Results for crystals of space group F-43m that contain oxygen: lattice parameter a and band gap

The following table gives calculated values for 15 crystals of space group F-43m that contain oxygen: the lattice parameter a and band gap, obtained with r2SCAN in the unnamed plane-wave code.

```
crystal       a (Å)  band gap (eV)
Cu8SeO3      8.9942            1.0
KSrLaTeO6    8.4285            3.0
Cu6SiO8      9.4997            0.2
SrLaCuTeO6   8.0188            0.0
SiPb6O8     10.6446            2.6
Zn4SiSnO8    8.4111            2.0
CsLiMoO4     8.4147            4.9
K2InBO4      7.9780            2.7
BaSrZrNbO6   8.2450            0.0
HfTiO4       8.6541            4.6
BaCaScTaO6   8.1276            3.7
LaHfAlPbO6   7.9040            3.7
BaLiScTeO6   7.8395            1.8
BaSrZrTiO6   8.1221            2.9
Cd4SiSnO8    8.9498            1.2
```

Zn4SiSnO8 and CsLiMoO4 almost share a lattice parameter a (8.4111 Å, 8.4147 Å), while their band gap values, 2.0 eV and 4.9 eV, lie clearly apart. No clear connection between the lattice parameter a and the band gap can be read from this table. Averaged over the 3 crystals that contain copper, the band gap comes to 0.4 eV, compared with 2.8 eV for the rest. Not all of these crystals are known to exist outside of calculations, and results of this kind do not decide whether they can be made.